The table lists 6 titanium-doped crystals that contain nitrogen with their distance to the site's neighbours and change in volume per atom, calculated with CHGNet 0.3.0 in the chgnet package.

```
crystal,crystal structure,defect,mean distance to neighbours (Å),change in volume (%)
Zr3MoN4,P-6m2,"Ti-doped, cell of 32 atoms",2.237,-1.38
Al5In3N8,Pm,"Ti-doped, cell of 32 atoms",1.970,-1.72
Sc3AlInN5,Cm,"Ti-doped, cell of 30 atoms",2.163,-0.43
ScInN2,P3m1,"Ti-doped, cell of 36 atoms",2.159,-1.00
YAl2InN4,P3m1,"Ti-doped, +3% biaxial strain in the (0001) plane, cell of 32 atoms",2.037,-0.32
Sc4AlInN6,C2/m,"Ti-doped, cell of 24 atoms",2.166,-1.56
```

No clear relation between the change in volume per atom and the distance to the site's neighbours is seen in this table. The distance to the site's neighbours ranges from 1.970 Å for Ti-doped Al5In3N8 to 2.237 Å for Ti-doped Zr3MoN4.